### Films with (100) faces: work function and density of states near the Fermi level

Here we compare 11 films with (100) faces by their work function and density of states near the Fermi level. All values come from calculations with rev-vdW-DF2 in CP2K 2026.2. A relaxation with PBEsol precedes these calculations and supplies the structures.

\begin{tabular}{lrrrr}
\hline
crystal & crystal structure & film & work function (eV) & DOS within 0.2 eV of the Fermi level (states/eV per atom) \\
\hline
PdSi(100) & Pnma & 5.5 Å & 5.13 & 0.52 \\
PdPtW(100) & Imm2 & 6.9 Å & 5.10 & 0.76 \\
Al3Ni2Pt(100) & Cmmm & 4.1 Å & 5.06 & 0.60 \\
AgIrSi2(100) & Pmn2\_1 & 7.1 Å & 4.83 & 0.26 \\
WMoN2(100) & Imm2 & 4.3 Å & 4.53 & 0.66 \\
HfGeTe(100) & P4/nmm & 9.6 Å & 4.51 & 0.33 \\
AlSb(100) & I-4m2 & 5.4 Å & 4.35 & 0.32 \\
TiGaSb(100) & Fdd2 & 6.6 Å & 4.27 & 0.87 \\
Ti2SeS(100) & Imm2 & 4.9 Å & 4.12 & 0.86 \\
BaCu2As2(100) & I4/mmm & 4.2 Å & 3.33 & 0.48 \\
TiO(100) & C2/m & 5.3 Å & 3.00 & 0.66 \\
\hline
\end{tabular}

Across the table, the density of states near the Fermi level and the work function vary without any evident connection. The density of states near the Fermi level ranges from 0.26 states/eV per atom for AgIrSi2(100) to 0.87 states/eV per atom for TiGaSb(100). If we average over the 3 crystals that contain titanium, we obtain a density of states near the Fermi level of 0.80 states/eV per atom. The remaining crystals give 0.49 states/eV per atom.